## Crystals that contain platinum: formation energy and volume per atom

The following table holds calculated formation energy and volume per atom for 17 crystals that contain platinum. We run all calculations with SevenNet-0 in SevenNet 0.13.0.

```json
[
  {"crystal": "NiCu4Ag2Pt", "structure": "P4/mmm", "formation energy (eV/atom)": 0.0598, "volume per atom (Å³)": 13.7},
  {"crystal": "CoCuAuPt", "structure": "Pmm2", "formation energy (eV/atom)": 0.0328, "volume per atom (Å³)": 14.4},
  {"crystal": "Co2NiPt", "structure": "Pmmm", "formation energy (eV/atom)": -0.0145, "volume per atom (Å³)": 12.1},
  {"crystal": "SrCaPt3O8", "structure": "R3m", "formation energy (eV/atom)": -1.3528, "volume per atom (Å³)": 14.2},
  {"crystal": "Ni3PtSiGe3", "structure": "Pm", "formation energy (eV/atom)": -0.4086, "volume per atom (Å³)": 14.1},
  {"crystal": "YPt2", "structure": "cubic Laves", "formation energy (eV/atom)": -1.0973, "volume per atom (Å³)": 19.1},
  {"crystal": "YPt", "structure": "Pnma", "formation energy (eV/atom)": -1.2688, "volume per atom (Å³)": 22.4},
  {"crystal": "YbPt5", "structure": "P6/mmm", "formation energy (eV/atom)": -0.6052, "volume per atom (Å³)": 18.4},
  {"crystal": "Fe2Ni9Pt", "structure": "Cmmm", "formation energy (eV/atom)": -0.0230, "volume per atom (Å³)": 11.3},
  {"crystal": "Co2NiPt3", "structure": "C2/m", "formation energy (eV/atom)": -0.0312, "volume per atom (Å³)": 13.6},
  {"crystal": "Pt6Si2Ge", "structure": "P-6", "formation energy (eV/atom)": -0.5430, "volume per atom (Å³)": 15.3},
  {"crystal": "Co2PtSi6", "structure": "I4/mmm", "formation energy (eV/atom)": -0.4688, "volume per atom (Å³)": 13.9},
  {"crystal": "LaPt2", "structure": "cubic Laves", "formation energy (eV/atom)": -1.0887, "volume per atom (Å³)": 20.3},
  {"crystal": "Al2CuPtRu2", "structure": "P4mm", "formation energy (eV/atom)": -0.4339, "volume per atom (Å³)": 13.6},
  {"crystal": "NiPtSi", "structure": "half-Heusler", "formation energy (eV/atom)": -0.6076, "volume per atom (Å³)": 14.2},
  {"crystal": "MnFeNiPt", "structure": "P2/m", "formation energy (eV/atom)": -0.0280, "volume per atom (Å³)": 12.1},
  {"crystal": "NiPt7Si6Ge2", "structure": "Pm", "formation energy (eV/atom)": -0.6054, "volume per atom (Å³)": 15.4}
]
```

For formation energy, the values run between −1.3528 eV/atom for SrCaPt3O8 and 0.0598 eV/atom for NiCu4Ag2Pt. As a rule, where the formation energy is higher, the volume per atom is smaller. The tendency does not hold for CoCuAuPt and Al2CuPtRu2. With 0.0328 eV/atom against −0.4339 eV/atom, CoCuAuPt has the higher formation energy, yet its volume per atom (14.4 Å³) is larger than that of Al2CuPtRu2 (13.6 Å³). The tendency also fails for YbPt5 and SrCaPt3O8. YbPt5 reaches a higher formation energy than SrCaPt3O8, −0.6052 eV/atom against −1.3528 eV/atom, and still ends up with a larger volume per atom: 18.4 Å³ compared with 14.2 Å³. A mean formation energy of −0.2073 eV/atom holds for the 8 crystals that contain nickel, against −0.7584 eV/atom for the remaining ones.